**Calculated distance to the site's neighbours, density of states near the Fermi level and substitution energy of bismuth-doped crystals**

This table collects distance to the site's neighbours, density of states near the Fermi level and substitution energy for 16 bismuth-doped crystals, each calculated with PBE in the unnamed code.

```
crystal     crystal structure                                                                 defect  mean distance to neighbours (Å)  DOS within 0.4 eV of the Fermi level (states/eV per atom)  substitution energy (eV)
GaSn                    I-4m2                                             Bi-doped, cell of 32 atoms                             3.05                                                       0.50                    −0.004
Li3Ag3Sn2                Pmm2                                             Bi-doped, cell of 32 atoms                             3.03                                                       0.27                     0.082
Si3Sn                    C2/m                                             Bi-doped, cell of 32 atoms                             2.75                                                       0.23                     0.763
Si2GeSn                   R3m                                             Bi-doped, cell of 28 atoms                             2.72                                                       0.18                     0.988
V2H                      C2/m                                             Bi-doped, cell of 36 atoms                             2.76                                                       0.64                     1.315
Ta2PdSe3S3                  –                                      Bi-doped, sheet, cell of 27 atoms                             2.92                                                       0.22                     1.390
VSi2                   P6_422                                             Bi-doped, cell of 27 atoms                             2.73                                                       0.49                     3.617
Hf3TiN2                    Cc                                             Bi-doped, cell of 36 atoms                             2.61                                                       0.53                     3.796
TaWMoN3                    R3  Bi-doped, +0.75% biaxial strain in the (0001) plane, cell of 24 atoms                             2.45                                                       0.44                     3.798
TaW3Si8                I4/mmm                                             Bi-doped, cell of 24 atoms                             2.78                                                       0.23                     3.811
HfTi2WO8                 Cmm2                                             Bi-doped, cell of 24 atoms                             2.30                                                       0.32                     5.138
TaWN2                    Pmm2                                             Bi-doped, cell of 24 atoms                             2.47                                                       0.35                     5.960
NbN                 NiAs type                                             Bi-doped, cell of 36 atoms                             2.43                                                       0.25                     6.347
ZrHf2CN2                 P3m1                                             Bi-doped, cell of 24 atoms                             2.46                                                       0.26                     6.768
Zr7HfN8                  C2/m                                             Bi-doped, cell of 32 atoms                             2.41                                                       0.35                     7.187
Ta2Nb3C5                 R-3m                                             Bi-doped, cell of 40 atoms                             2.37                                                       0.32                     7.417
```

- Crystals with a larger distance to the site's neighbours mostly have a lower substitution energy.
- Compare Bi-doped TaW3Si8 with Bi-doped Si2GeSn. Bi-doped TaW3Si8 has the larger distance to the site's neighbours, 2.78 Å against 2.72 Å, and still its substitution energy of 3.811 eV is higher than the 0.988 eV of Bi-doped Si2GeSn.
- Split by whether they contain tin, the crystals differ in mean distance to the site's neighbours: 2.89 Å for those 4, 2.56 Å for the others.
- The largest distance to the site's neighbours in the table belongs to Bi-doped GaSn, at 3.05 Å, and the smallest to Bi-doped HfTi2WO8, at 2.30 Å.

Defect energies here are for neutral defects, with atoms exchanged with the pure elements.